Point defects in crystals that contain nitrogen and their change in volume per atom and distance to the site's neighbours

The table below lists the change in volume per atom and distance to the site's neighbours of 13 point defects in crystals that contain nitrogen. All values were calculated with SevenNet-0 in SevenNet 0.13.0.

| crystal | crystal structure | defect | change in volume (%) | mean distance to neighbours (Å) |
|---|---|---|---|---|
| Ge5SnN8 | R-3m | O-doped, cell of 28 atoms | 2.4 | 2.14 |
| ScInN2 | R-3m | Fe-doped, cell of 32 atoms | −1.6 | 2.28 |
| Si5GeN8 | I-4 | Ce-doped, cell of 28 atoms | 6.2 | 2.21 |
| MoN | P6_3mc | 4.17% Se | 2.4 | 2.37 |
| Sc3AlInN5 | Cm | C-doped, cell of 30 atoms | 1.1 | 2.27 |
| GaAl3N4 | P3m1 | 6.25% C, +3% biaxial strain in the (0001) plane | 0.6 | 1.95 |
| Hf3NbN4 | C2/m | 8.33% Na | 0.0 | 2.34 |
| Al6GaN7 | R3m | 16.7% Si | 0.7 | 1.87 |
| CrFeN2 | P3m1 | 5.56% S | 2.0 | 2.24 |
| TaNb5N6 | Cm | Mo-doped, cell of 36 atoms | −0.1 | 2.25 |
| HfSi2N4 | Cc | C-doped, cell of 28 atoms | 0.8 | 1.80 |
| ScAlN2 | P3m1 | O-doped, cell of 36 atoms | 0.2 | 2.09 |
| ZrN | rock salt | Y-doped, cell of 32 atoms | 1.0 | 2.36 |

Of the crystals in the table, Ce-doped Si5GeN8 had the largest change in volume per atom, at 6.2 %, and Fe-doped ScInN2 the smallest, at −1.6 %. The distance to the site's neighbours did not follow the change in volume per atom in any recognizable way among these crystals. The 3 crystals that contain scandium had a mean change in volume per atom of −0.1 %, against 1.6 % for the others.